# The bulk modulus, elastic constant C11 and Debye temperature of crystals of space group I4mm

This table gives 14 crystals of space group I4mm and their bulk modulus, elastic constant C11 and Debye temperature. All values come from PBEsol calculations run in the unnamed code.

| crystal | bulk modulus (GPa) | C11 (GPa) | elastic Debye temperature (K) |
|---|---|---|---|
| ZrTaCu | 148.97 | 177.7 | 229.34 |
| ScIrSi3 | 138.67 | 177.9 | 334.25 |
| TiAlAg | 122.48 | 196.1 | 413.65 |
| Ti3NbGe2 | 152.47 | 201.3 | 409.63 |
| ZrHfCu | 124.44 | 202.1 | 295.31 |
| AlCoCu | 175.22 | 240.1 | 494.52 |
| TaWGe | 223.30 | 311.2 | 306.71 |
| Ti2V2Si4As3P | 152.90 | 356.1 | 626.66 |
| Ta2V2Si4As3P | 171.21 | 368.5 | 505.05 |
| HfTi2N2O | 259.88 | 458.3 | 600.08 |
| ZrHfTiN3 | 272.97 | 504.0 | 639.04 |
| HfNbVN3 | 294.50 | 527.8 | 515.56 |
| Nb2VCN2 | 318.32 | 545.5 | 710.29 |
| HfTaNbC3 | 303.95 | 573.8 | 626.32 |

Nb2VCN2 has the highest bulk modulus in the table (318.32 GPa). The lowest belongs to TiAlAg (122.48 GPa). Most crystals with a higher bulk modulus also show a higher elastic constant C11. The tendency does not hold for ZrTaCu and TiAlAg. The bulk modulus of ZrTaCu is higher: 148.97 GPa against 122.48 GPa. But its elastic constant C11 is lower: 177.7 GPa against 196.1 GPa. The mean bulk modulus is 286.42 GPa for the 4 crystals that contain nitrogen. It is 171.36 GPa for the rest.